Ionisation energy, surface energy and band gap of films that contain cadmium

We calculated the ionisation energy, surface energy and band gap of 13 films that contain cadmium. The method was r2SCAN. The calculations ran in VASP.

<table>
<tr><th>crystal</th><th>crystal structure</th><th>film</th><th>ionisation energy (eV)</th><th>surface energy (J/m²)</th><th>band gap (eV)</th></tr>
<tr><td>Cd5Se4S(100)</td><td>Imm2</td><td>4.3 Å</td><td>6.03</td><td>0.32</td><td>2.33</td></tr>
<tr><td>Cd6TeS5(100)</td><td>C2</td><td>12.6 Å</td><td>5.93</td><td>0.44</td><td>1.69</td></tr>
<tr><td>CsCd4P3(11-20)</td><td>R-3m</td><td>8.7 Å</td><td>4.15</td><td>0.44</td><td>0.86</td></tr>
<tr><td>Cd2Hg2Te3Se(11-20)</td><td>R3m</td><td>11.6 Å</td><td>5.36</td><td>0.21</td><td>0.90</td></tr>
<tr><td>Zn2CdSe3(11-20)</td><td>P3m1</td><td>4.1 Å</td><td>6.07</td><td>0.30</td><td>2.63</td></tr>
<tr><td>MgCdS2(11-20)</td><td>P3m1</td><td>6.1 Å</td><td>6.43</td><td>0.56</td><td>3.06</td></tr>
<tr><td>MgCd4Te4S(010)</td><td>Cm</td><td>4.6 Å</td><td>5.87</td><td>0.26</td><td>2.59</td></tr>
<tr><td>Zn2CdSeS2(100)</td><td>I-4m2</td><td>7.9 Å</td><td>6.09</td><td>0.45</td><td>2.29</td></tr>
<tr><td>In4CdP4Se(11-20)</td><td>R3m</td><td>6.3 Å</td><td>5.47</td><td>0.69</td><td>1.03</td></tr>
<tr><td>CdTe(10-10)</td><td>wurtzite</td><td>4.0 Å</td><td>5.56</td><td>0.22</td><td>2.14</td></tr>
<tr><td>ZnCdSeS(11-20)</td><td>R3m</td><td>4.0 Å</td><td>6.20</td><td>0.27</td><td>2.67</td></tr>
<tr><td>NaCdSb(010)</td><td>Pnma</td><td>4.7 Å</td><td>3.93</td><td>0.45</td><td>0.89</td></tr>
<tr><td>HgCdTe2(11-20)</td><td>R3m</td><td>4.7 Å</td><td>5.41</td><td>0.17</td><td>1.90</td></tr>
</table>

No crystal in the table has an ionisation energy above that of MgCdS2(11-20), which is 6.43 eV. No crystal has one below that of NaCdSb(010), which is 3.93 eV. The ionisation energy and the band gap tend to rise together. There may be exceptions. An exception is Cd6TeS5(100). Its ionisation energy of 5.93 eV is higher than the 5.56 eV of CdTe(10-10). Its band gap of 1.69 eV is smaller than the 2.14 eV of CdTe(10-10). Averaged over the 6 crystals that contain sulfur, the ionisation energy is 6.09 eV. Averaged over the others, it is 5.14 eV. Cd2Hg2Te3Se(11-20) (5.36 eV) and HgCdTe2(11-20) (5.41 eV) are close in ionisation energy. In band gap they are far apart, at 0.90 eV and 1.90 eV.